Worked example: density of states near the Fermi level and volume per atom of crystals that contain lead

Using VASP with PBE, density of states near the Fermi level and volume per atom were computed for 17 crystals that contain lead, and these values make up the table below. Mean atomic masses need no calculation of this kind, since they follow from the formula. Compared with measurement, PBE usually gives slightly larger volumes and therefore slightly lower densities. Keep in mind that some of these crystals exist only on paper, and calculations like these do not tell us whether all of them can be made.

| crystal | structure | DOS within 0.2 eV of the Fermi level (states/eV per atom) | volume per atom (Å³) | mean atomic mass (u) |
|---|---|---|---|---|
| NbFePb2O6 | P4/mmm | 0.268 | 13.0 | 65.9 |
| BaNb2PbO6 | Fm-3m | 0.333 | 13.8 | 62.6 |
| Zr4ZnPbC2 | P-6m2 | 0.536 | 18.0 | 82.7 |
| BePbS2 | R-3m | 0.073 | 18.8 | 70.1 |
| GePb4C3 | Amm2 | 0.219 | 22.7 | 117.2 |
| CrPb | NiAs type | 0.812 | 23.5 | 129.6 |
| ZnPb | R-3m | 0.444 | 25.1 | 136.3 |
| LiPb | Fd-3m | 0.419 | 25.8 | 107.1 |
| LaZrGa2Pb2 | Amm2 | 0.646 | 25.8 | 130.7 |
| Si3Ge5Pb2 | R3m | 0.142 | 26.1 | 86.2 |
| Si5Pb3 | Pmm2 | 0.324 | 27.9 | 95.3 |
| NdSn2Pb | P4/mmm | 1.748 | 28.1 | 147.2 |
| Ge3Sn4Pb | P3m1 | 0.161 | 32.4 | 112.5 |
| Pb2SbCl | P4/mmm | 0.271 | 32.5 | 142.9 |
| SiSnPb | Cm | 0.132 | 32.7 | 118.0 |
| La3Pb | Cu3Au type | 1.461 | 33.0 | 156.0 |
| GeSn2Pb3 | P3m1 | 0.219 | 38.1 | 155.3 |

At the top of the range stands GeSn2Pb3, with a volume per atom of 38.1 Å³. At the bottom stands NbFePb2O6, with 13.0 Å³. Mean atomic mass and volume per atom tend to move together here, a higher mean atomic mass mostly coming with a larger volume per atom. Compare CrPb with Si5Pb3. With 129.6 u against 95.3 u, CrPb has the higher mean atomic mass, and still its volume per atom is smaller: 23.5 Å³ against 27.9 Å³. The 4 crystals that contain tin have a mean volume per atom of 32.8 Å³. The others average 23.5 Å³.